Surface energy and mean nearest-neighbour distance across films that contain chlorine

The table lists the surface energy and mean nearest-neighbour distance of 10 films that contain chlorine, which we calculate with MACE-MPA-0 in MACE.

```
crystal          crystal structure    film  surface energy (J/m²)  mean nearest-neighbour distance (Å)
CuCl(10-10)               wurtzite  13.3 Å                 -0.099                               2.2970
YClO(100)                   P4/nmm   7.8 Å                  0.674                               2.4144
LiInAsCl(11-20)                R3m   8.4 Å                  0.389                               2.4754
Cs2WCl6(111)                 Fm-3m  18.3 Å                  0.069                               2.6995
GdCl3(0001)                 P6_3/m   6.1 Å                  0.437                               2.7005
AgCl(001)                rock salt  16.6 Å                  0.144                               2.7914
Cs6IClO2(11-20)              P-6m2   8.1 Å                  0.075                               3.0155
Tl3ICl2(11-20)               P-6m2   4.6 Å                  0.082                               3.0628
TlCl(001)                rock salt  15.8 Å                  0.098                               3.1221
RbCl(001)                rock salt  16.7 Å                  0.124                               3.3105
```

Of all crystals listed, RbCl(001) shows the largest mean nearest-neighbour distance, at 3.3105 Å, while CuCl(10-10) shows the smallest, at 2.2970 Å. No consistent trend links the surface energy to the mean nearest-neighbour distance among the crystals listed.